The table lists the calculated band gaps of 6 crystals with the half-Heusler structure that contain tellurium, obtained with PBEsol in GPAW. Mean atomic masses are obtained from the formulas alone and are not results of the calculations.

```
crystal	band gap (eV)	mean atomic mass (u)
RbNaTe	1.9	78.69
KNaTe	2.1	63.23
ScCoTe	1.0	77.16
TiRuTe	0.7	92.18
TiFeTe	1.0	77.10
TiOsTe	0.6	121.90
```

The crystals with a higher mean atomic mass mostly have a smaller band gap. One exception is RbNaTe, whose mean atomic mass (78.69 u) is higher than that of TiFeTe (77.10 u) while its band gap (1.9 eV) is larger than that of TiFeTe (1.0 eV). RbNaTe and ScCoTe have nearly the same mean atomic mass (78.69 u and 77.16 u) but clearly different values of band gap (1.9 eV and 1.0 eV). The 3 crystals that contain titanium have a mean band gap of 0.8 eV, the others one of 1.7 eV.